Calculated band gap and ionisation energy of films with (001) faces that contain bromine

We calculated the band gap and ionisation energy of 13 films with (001) faces that contain bromine. The method was PBEsol, and the program was VASP. The results are in the table.

```
crystal	crystal structure	film	band gap (eV)	ionisation energy (eV)
NbSeBr(001)	F-43m	10.3 Å	0.19	4.60
AgBr(001)	rock salt	14.2 Å	0.63	5.23
Li3Cu2Br5(001)	–	14 Å, Cu at the surface	0.76	4.86
Li3Ag2Br5(001)	–	14 Å, Ag at the surface	1.00	4.92
KBrO4(001)	I4_1/a	6.5 Å	3.40	7.60
CsSrBr3(001)	Pnma	8.1 Å	4.17	6.37
NaBr(001)	rock salt	11.9 Å	4.22	6.39
RbBr(001)	rock salt	13.6 Å	4.25	5.86
CsBr(001)	rock salt	7.2 Å	4.34	5.66
Na5Br2Cl3(001)	C2/m	12.8 Å	4.48	6.58
Na2Li3Br5(001)	–	14 Å, Na at the surface	4.67	6.10
LiBr(001)	–	14 Å, Li at the surface	4.92	6.57
Ba2BrCl3(001)	–	9 Å, Br at the surface	5.08	6.86
```

Of all the crystals, KBrO4(001) reached the highest ionisation energy: 7.60 eV. NbSeBr(001) had the lowest ionisation energy: 4.60 eV. Band gap and ionisation energy tended to rise together. A larger band gap usually came with a higher ionisation energy. The tendency failed for Na2Li3Br5(001) and KBrO4(001). Na2Li3Br5(001) had a larger band gap (4.67 eV against 3.40 eV). But its ionisation energy of 6.10 eV was lower than the 7.60 eV of KBrO4(001).